**Point defects in crystals that contain caesium: calculated distance to the site's neighbours and change in volume per atom**

The distance to the site's neighbours and change in volume per atom of 15 point defects in crystals that contain caesium are listed below. They were computed with GPAW, using PBEsol.

| crystal | crystal structure | defect | mean distance to neighbours (Å) | change in volume (%) |
|---|---|---|---|---|
| Cs2SiSe3 | C2/m | 16.7% Al | 2.40 | 0.455 |
| Cs2Te5 | Cmcm | 12.5% Ba | 3.78 | -2.341 |
| Cs2PdF6 | Fm-3m | Au-doped, cell of 36 atoms | 2.04 | 0.845 |
| CsIn2Ag2As3 | P-4m2 | 12.5% Sn, −0.75% biaxial strain in the (001) plane | 2.96 | 1.113 |
| Cs6BrCl5 | Cmmm | 20% Se | 3.67 | 1.927 |
| Cs2PtH6 | Fm-3m | Cr-doped, cell of 36 atoms | 1.70 | -0.070 |
| Cs2ReCl6 | Fm-3m | W-doped, cell of 36 atoms | 2.38 | 0.026 |
| CsMo3Se3 | P6_3/m | P-doped, cell of 28 atoms | 2.52 | -0.380 |
| CsICl2 | R-3m | Se-doped, cell of 32 atoms | 2.40 | -1.320 |
| CsKHCl | P4mm | Se-doped, cell of 32 atoms | 3.23 | 0.075 |
| Cs2Mn3S4 | Ibam | 16.7% Fe | 2.31 | -4.002 |
| CsGeBr3 | R3m | Ag-doped, cell of 35 atoms | 2.77 | -2.869 |
| Cs2SnI6 | Fm-3m | Ga-doped, cell of 36 atoms | 2.78 | -1.881 |
| CsI | rock salt | Br-doped, cell of 32 atoms | 3.71 | -0.980 |
| CsLaSi4 | C222_1 | 25% K | 3.67 | -1.498 |

Knowing the change in volume per atom of a crystal here says little about its distance to the site's neighbours. Of all crystals in the table, Cs6BrCl5 with 20% Se has the largest change in volume per atom, at 1.927 %. The smallest change in volume per atom belongs to Cs2Mn3S4 with 16.7% Fe, at -4.002 %.